## Data set of crystals of space group P4/mmm that contain chlorine with mean nearest-neighbour distance, band gap and density

With PBE in VASP, the mean nearest-neighbour distance, band gap and density were calculated for 10 crystals of space group P4/mmm that contain chlorine. The table collects the results. Of the listed quantities, only the mean atomic mass is not a calculated result, since the formula fixes it.

| crystal | mean nearest-neighbour distance (Å) | band gap (eV) | density (g/cm³) | mean atomic mass (u) |
|---|---|---|---|---|
| Cs3RbCl4 | 3.58 | 4.916 | 3.615 | 78 |
| CsBaI2Cl | 3.47 | 3.701 | 3.317 | 112 |
| KTlCl2 | 3.22 | 2.882 | 3.878 | 79 |
| CsLiPb2Cl6 | 3.06 | 2.262 | 3.448 | 77 |
| Rb6IClO2 | 3.02 | 0.489 | 3.347 | 71 |
| Cs2CdPbCl6 | 2.93 | 2.009 | 3.920 | 80 |
| CdPbCl4 | 2.92 | 2.029 | 4.805 | 77 |
| NaHgCl2 | 2.85 | 0.000 | 4.677 | 74 |
| Mg2CdSbCl3 | 2.76 | 0.000 | 3.637 | 56 |
| YbBi2ClO4 | 2.39 | 0.000 | 8.308 | 86 |

Of all entries, YbBi2ClO4 has the highest density (8.308 g/cm³) and CsBaI2Cl the lowest (3.317 g/cm³). Crystals with a higher density mostly have a smaller mean nearest-neighbour distance, though not every pair follows this. Against this tendency, Cs3RbCl4 has a higher density than Rb6IClO2 (3.615 g/cm³ against 3.347 g/cm³) but a larger mean nearest-neighbour distance (3.58 Å against 3.02 Å). Similar density (3.615 g/cm³ for Cs3RbCl4, 3.637 g/cm³ for Mg2CdSbCl3) goes here with a clearly different mean nearest-neighbour distance (3.58 Å and 2.76 Å). With PBE, calculated band gaps usually come out smaller than measured values. Compared with measurements, PBE usually overestimates volumes slightly. The densities are therefore slightly too low.